# Table of band gap and ionisation energy: films with (11-20) faces

The band gap and ionisation energy of 10 films with (11-20) faces were computed in SIESTA at the PBE level and are listed here. Before these calculations, all structures had been relaxed with PBEsol.

| crystal | crystal structure | film | band gap (eV) | ionisation energy (eV) |
|---|---|---|---|---|
| AlGa2Sb2P(11-20) | P3m1 | 4.2 Å | 1.515 | 5.040 |
| GeTe(11-20) | R3m | 10.4 Å | 0.600 | 4.675 |
| K4ZnP2(11-20) | R-3m | 11.2 Å | 0.728 | 2.092 |
| Zn5TeSe2S2(11-20) | R3m | 7.9 Å | 2.351 | 5.454 |
| AlCuTe2(11-20) | P3m1 | 4.2 Å | 1.884 | 5.113 |
| AlN(11-20) | wurtzite | 6.2 Å | 2.899 | 5.817 |
| AlAs(11-20) | wurtzite | 10.0 Å | 1.603 | 5.354 |
| Cd2Pb3Te4Se(11-20) | R-3m | 4.4 Å | 1.193 | 4.821 |
| AlGa3AsP3(11-20) | R3m | 3.9 Å | 1.891 | 5.495 |
| Zn3Hg2SeS4(11-20) | R3m | 5.9 Å | 2.215 | 5.969 |

Crystals with a larger band gap mostly have a higher ionisation energy as well. K4ZnP2(11-20) and GeTe(11-20) run against this tendency: K4ZnP2(11-20) has the larger band gap (0.728 eV against 0.600 eV), yet its ionisation energy is lower, 2.092 eV against 4.675 eV.